Below, the band gaps are listed for 7 crystals with the wurtzite structure. These values were obtained from calculations with GLLB-SC in GPAW. The crystal structures had been relaxed with r2SCAN before these calculations were made. No calculation was needed for the mean atomic mass, since it follows from the formula.

| crystal | mean atomic mass (u) | band gap (eV) |
|---|---|---|
| SiC | 20.0 | 3.819 |
| GaAs | 72.3 | 0.964 |
| ZnSe | 72.2 | 2.336 |
| GaP | 50.3 | 2.246 |
| SiSn | 73.4 | 0.523 |
| AlN | 20.5 | 6.542 |
| MgSe | 51.6 | 5.019 |

The band gap and the mean atomic mass broadly run in opposite directions: the crystals with a larger band gap mostly have a lower mean atomic mass. This does not hold for ZnSe and GaP. The band gap of ZnSe is larger (2.336 eV against 2.246 eV), but its mean atomic mass is higher, at 72.2 u against 50.3 u. The band gap is largest for AlN (6.542 eV) and smallest for SiSn (0.523 eV).